Values of formation energy, density, volume per atom and electronic permittivity for crystals that contain fluorine

We calculated the formation energy, density, volume per atom and electronic permittivity of 18 crystals that contain fluorine with PBEsol, using Quantum ESPRESSO 7.5, and collected the results in this table.

```
crystal,structure,formation energy (eV/atom),density (g/cm³),volume per atom (Å³),electronic relative permittivity
TiNF,half-Heusler,-1.936,4.65,9.63,10.7
BaAgTeF,P4/nmm,-1.970,6.77,24.04,6.7
SnF2,fluorite,-2.225,5.34,16.25,3.9
SnF2,P2_12_12_1,-2.276,4.99,17.40,3.7
SnF2,P4_12_12,-2.276,4.94,17.57,3.7
Cd3Br4F2,I4/mmm,-1.234,4.32,29.71,3.4
Cs2BrF,Heusler,-2.132,4.73,32.04,2.9
SrHF,half-Heusler,-2.277,3.74,15.91,2.8
BaCd3F8,Pm-3m,-2.536,5.95,14.57,2.8
BaLiF3,cubic perovskite,-3.523,5.34,12.51,2.7
Rb4I3F,Pm-3m,-1.764,3.46,44.54,2.6
Ba2ClF3,Pn-3m,-3.404,4.36,23.32,2.6
Ba3CdF8,Pm-3m,-3.408,5.27,17.76,2.5
Sr2ClF3,R3m,-3.572,3.78,19.57,2.4
Rb4IF3,Pm-3m,-2.153,3.36,32.51,2.2
MgF2,fluorite,-3.451,3.44,10.03,2.2
RbAlF4,P4/mbm,-3.368,3.77,13.83,2.1
KHF2,I4/mcm,-2.333,2.44,13.27,1.9
```

At 10.7, the electronic permittivity of TiNF is the highest electronic permittivity here. The lowest electronic permittivity is that of KHF2, at 1.9. The electronic permittivity and the density mostly move together, so a higher electronic permittivity usually means a higher density. TiNF and BaCd3F8 go against the trend. With 10.7 against 2.8, TiNF has the higher electronic permittivity, yet its density of 4.65 g/cm³ is lower than the 5.95 g/cm³ of BaCd3F8. Cd3Br4F2 and Ba3CdF8 also go against the trend. Cd3Br4F2 has the higher electronic permittivity (3.4 against 2.5), yet its density is lower (4.32 g/cm³ against 5.27 g/cm³).